None of the numbers below were measured. The formation energy, volume per atom and minimum direct gap of these 13 crystals of three elements were calculated with PBEsol in ABINIT 10.8.3.

```
crystal	formation energy (eV/atom)	volume per atom (Å³)	minimum direct gap (eV)
AlB3N4 (P-43m)	-1.118	6.965	3.47
B3P2N (P3m1)	-0.314	9.705	1.00
InBN2 (P-4m2)	-0.108	9.928	0.80
HfSiO4 (Cmmm)	-3.021	10.070	1.85
ZrSiO4 (Cmmm)	-2.939	10.252	1.39
HfTiO4 (P-4m2)	-3.267	10.261	2.42
ZrHfO4 (P-4m2)	-3.544	10.948	4.33
CsNbO3 (cubic perovskite)	-2.372	13.743	1.33
Ga2BP3 (Imm2)	-0.292	16.898	1.03
TaNbO5 (I4mm)	-2.665	18.705	1.30
ScAlP2 (P3m1)	-0.691	22.891	1.73
Ga4SbAs3 (I-42m)	-0.252	24.065	0.16
KBiS2 (R-3m)	-0.834	26.625	1.71
```

No crystal in the table exceeds the minimum direct gap of ZrHfO4, at 4.33 eV, and none falls below that of Ga4SbAs3, at 0.16 eV. There is a clear tendency here for a higher formation energy to come with a smaller minimum direct gap.

ScAlP2 and TaNbO5 go against this trend. ScAlP2 has the higher formation energy (−0.691 eV/atom against −2.665 eV/atom), yet its minimum direct gap is larger, at 1.73 eV against 1.30 eV. Among the 3 crystals that contain hafnium, the mean minimum direct gap is 2.87 eV. The remaining crystals average 1.39 eV.